A table of change in volume per atom and distance to the site's neighbours for point defects in crystals that contain oxygen

We calculated the change in volume per atom and distance to the site's neighbours of 15 point defects in crystals that contain oxygen with PET-MAD-S 1.6+D3(BJ), using UPET 0.3.1, and collect the results here.

```
crystal     crystal structure                                                              defect  change in volume (%)  mean distance to neighbours (Å)
InGaZnO4                  R3m                                                            14.3% Si                -0.976                           1.7534
CdO                  wurtzite  Al-doped, −1% biaxial strain in the (0001) plane, cell of 36 atoms                -2.622                           1.7951
Mg2ZnO3                  P3m1                                                            8.33% Al                -0.873                           1.7985
ZnCdO2                     Cm                                                            16.7% Ga                -3.471                           1.8675
AlInO3                    R3m                                                            14.3% Ge                -2.365                           1.9410
AlInCdO4                  R3m                                          Ga-doped, cell of 28 atoms                 1.029                           1.9487
LiGaPb2O6               P-31m                                           V-doped, cell of 30 atoms                -1.924                           1.9795
Ta2O5                    Pmmn                                                            6.25% Sb                -0.133                           1.9799
Na2LiSbO4               P-6m2  Mg-doped, −1% biaxial strain in the (0001) plane, cell of 32 atoms                 0.470                           1.9920
Ba2HfPbO6               Fm-3m                                          Ta-doped, cell of 40 atoms                -1.518                           2.0184
In2O3                    Pbcn                                                            12.5% Ga                -3.244                           2.0396
Na2Al3AgO6               C2/m                                          Sn-doped, cell of 48 atoms                 3.293                           2.0561
PbO                    P4/nmm                                                              25% Ag                -9.515                           2.1392
AlAgO2               P6_3/mmc                                          Tl-doped, cell of 32 atoms                 5.712                           2.1580
RbCOF3                 P2_1/c                                           K-doped, cell of 48 atoms                -1.413                           3.0925
```

In this table, Tl-doped AlAgO2 has the largest change in volume per atom, at 5.712 %, and PbO with 25% Ag the smallest, at -9.515 %. The distance to the site's neighbours and the change in volume per atom do not show any clear connection across these crystals. With almost equal distance to the site's neighbours (2.0396 Å for In2O3 with 12.5% Ga, 2.0561 Å for Sn-doped Na2Al3AgO6), these two still differ clearly in change in volume per atom: -3.244 % against 3.293 %. Crystals that contain aluminium, 4 in this table, average 1.917 % in change in volume per atom, while the others average -2.293 %.